# Heat capacity at 300 K, longitudinal speed of sound and transverse speed of sound of crystals of the CsCl type

We calculated the heat capacity at 300 K, longitudinal speed of sound and transverse speed of sound of 9 crystals of the CsCl type with PBEsol. The calculations used Quantum ESPRESSO 7.5. The table gives the results.

| crystal | isobaric heat capacity at 300 K (J/(K·mol of atoms)) | longitudinal speed of sound (km/s) | transverse speed of sound (km/s) |
|---|---|---|---|
| BeCu | 21 | 6.4 | 3.46 |
| OsSi | 23 | 5.9 | 3.15 |
| ScCu | 25 | 5.4 | 2.83 |
| HfBe | 21 | 4.6 | 2.64 |
| YMg | 25 | 4.5 | 2.46 |
| BeAu | 24 | 4.2 | 1.99 |
| RbCl | 27 | 3.2 | 1.84 |
| CaHg | 26 | 3.1 | 1.75 |
| MgTl | 26 | 2.4 | 0.86 |

BeCu has the highest transverse speed of sound, 3.46 km/s. MgTl has the lowest transverse speed of sound, 0.86 km/s. Sorted by transverse speed of sound, the crystals stand in exactly the same order as sorted by longitudinal speed of sound.